### Calculated Poisson's ratio, density and longitudinal speed of sound of crystals of four elements

Here you find 7 crystals of four elements with their Poisson's ratio, density and longitudinal speed of sound, all calculated with r2SCAN using the unnamed plane-wave code.

\begin{tabular}{lrrrr}
\hline
crystal & structure & Poisson's ratio & density (g/cm³) & longitudinal speed of sound (km/s) \\
\hline
HfTi2CN2 & I4/mmm & 0.21 & 8.24 & 8.039 \\
Sr3Cu2PbO6 & P-1 & 0.29 & 6.56 & 5.173 \\
YSc2InAs4 & I4/mmm & 0.26 & 5.48 & 5.178 \\
Sc4AlInN6 & C2/m & 0.22 & 5.06 & 8.989 \\
LaNbSi2O8 & I-4m2 & 0.34 & 4.85 & 7.569 \\
AlIn3P3N & P3m1 & 0.30 & 4.57 & 5.392 \\
AlGaIn2S6 & P-6m2 & 0.33 & 4.12 & 5.599 \\
\hline
\end{tabular}

On the whole, Poisson's ratio falls as density rises in this table, though not in every case. Among the exceptions I count Sr3Cu2PbO6 and Sc4AlInN6. Here the crystal with the higher density, Sr3Cu2PbO6 (6.56 g/cm³ against 5.06 g/cm³), has the higher Poisson's ratio (0.29 against 0.22). Averaged over the 4 crystals that contain indium, the density is 4.81 g/cm³, against 6.55 g/cm³ for the rest. No crystal in the table has a density above that of HfTi2CN2 (8.24 g/cm³) or below that of AlGaIn2S6 (4.12 g/cm³).